The density of states near the Fermi level and maximum atomic spin moment given below for 11 point defects in crystals that contain iron come from calculations with r2SCAN in the unnamed plane-wave code. We took structures that had already been relaxed with PBE.

```
crystal,crystal structure,defect,DOS within 0.4 eV of the Fermi level (states/eV per atom),max. spin moment of an atom (μB)
FeNi6Pt,P4/mmm,"Ir-doped, cell of 32 atoms",0.926,3.2
FePd,R-3m,"Fe-on-Pd antisite, cell of 32 atoms",0.815,3.3
Fe2Ni2CuAu,Pm,16.7% Zn,0.763,3.0
Al2Fe3Mo3C2,P-4m2,"Mo-on-Fe antisite (10-fold site), cell of 30 atoms",0.666,2.3
FeCoPd2,Pmmm,"Ga-doped, cell of 32 atoms",0.636,3.4
AlFe2Co,P4/mmm,"N interstitial, cell of 33 atoms",0.620,2.7
FeCo3B2,Fmm2,"Ru-doped, cell of 36 atoms",0.591,2.7
Fe3Co2Ni,P4/mmm,25% Pt,0.579,3.1
FeGe,P6/mmm,"C interstitial, cell of 37 atoms",0.561,2.4
FeCu2GeS4,I-42m,"Fe-on-Ge antisite, cell of 32 atoms",0.264,3.5
Fe2TeO6,P4_2/mnm,"F interstitial, cell of 37 atoms",0.136,3.9
```

Within this table, the density of states near the Fermi level and the maximum atomic spin moment show no clear relation to each other. The largest maximum atomic spin moment in the table belongs to the F interstitial in Fe2TeO6, at 3.9 μB, while the Mo-on-Fe antisite in Al2Fe3Mo3C2 has the smallest, at 2.3 μB.